We calculated the mean nearest-neighbour distance, density of states near the Fermi level and density of 13 crystals that contain boron with rev-vdW-DF2. The runs were done in CP2K. The table below collects the results. We list the mean atomic mass for reference. It derives from the formula, not from the calculations.

```
crystal     structure  mean nearest-neighbour distance (Å)  mean atomic mass (u)  DOS within 0.2 eV of the Fermi level (states/eV per atom)  density (g/cm³)
HfTaB2         P4/mmm                                2.342                    95                                                       0.32            12.31
TaB2           P6/mmm                                1.998                    68                                                       0.34            12.30
ZrWBC             R3m                                2.245                    74                                                       0.39            10.38
MoB              Cmcm                                2.087                    53                                                       0.45             8.51
AlMoB            Cmcm                                2.162                    45                                                       0.23             6.35
ZrB2           P6/mmm                                2.070                    38                                                       0.10             6.06
Ga2B2Sb3As         Pm                                2.370                    75                                                       0.13             5.45
InBPN            P3m1                                2.092                    43                                                       0.31             5.07
VAlB             Cmcm                                2.094                    30                                                       0.64             4.50
ScB2           P6/mmm                                2.045                    22                                                       0.31             3.71
AlBCS            P3m1                                1.983                    20                                                       0.29             2.82
AlBPN            P3m1                                1.916                    21                                                       0.21             2.77
MgB2           P6/mmm                                2.023                    15                                                       0.23             2.62
```

At 2.370 Å, Ga2B2Sb3As shows the largest mean nearest-neighbour distance of the set. AlBPN shows the smallest, with 1.916 Å. In most cases, the crystals with a higher mean atomic mass also have a larger mean nearest-neighbour distance. The trend does not hold for TaB2 and VAlB. TaB2 has a mean atomic mass of 68 u, which is higher than the 30 u of VAlB. Its mean nearest-neighbour distance of 1.998 Å is still smaller than the 2.094 Å of VAlB.